### Calculated band gap, surface energy, electron affinity and mean nearest-neighbour distance of films with (100) faces

Consider the 7 films with (100) faces in the table below, whose band gap, surface energy, electron affinity and mean nearest-neighbour distance have been obtained from PBE calculations run in Quantum ESPRESSO.

| crystal | crystal structure | film | band gap (eV) | surface energy (J/m²) | electron affinity (eV) | mean nearest-neighbour distance (Å) |
|---|---|---|---|---|---|---|
| Cd3Se2S(100) | I-4m2 | 4.3 Å | 1.894 | 0.2 | 3.88 | 2.5430 |
| Ga2In3P5(100) | I-4m2 | 6.1 Å | 0.511 | 0.7 | 4.65 | 2.4724 |
| Al2Ga3P5(100) | I-4m2 | 7.8 Å | 1.328 | 0.8 | 4.20 | 2.3545 |
| Zn4CdS5(100) | I-4m2 | 5.9 Å | 2.001 | 0.4 | 3.84 | 2.3322 |
| LiP5(100) | Pna2_1 | 5.2 Å | 0.667 | 0.6 | 3.91 | 2.2693 |
| CaZrO3(100) | Pnma | 5.8 Å | 3.474 | 1.1 | 2.09 | 2.0514 |
| LaVO4(100) | I4_1/amd | 7.5 Å | 3.134 | 0.4 | 3.83 | 1.8360 |

- The band gap is largest for CaZrO3(100), at 3.474 eV, and smallest for Ga2In3P5(100), at 0.511 eV.
- The band gap and the electron affinity tend to move in opposite directions: where the band gap is larger, the electron affinity is usually smaller.
- One exception is Al2Ga3P5(100) compared with LiP5(100). Its band gap of 1.328 eV exceeds the 0.667 eV of LiP5(100), while its electron affinity of 4.20 eV is larger than the 3.91 eV of LiP5(100).
- If we split the table, the 3 crystals that contain phosphorus come to a mean band gap of 0.835 eV, and the remaining ones to 2.626 eV.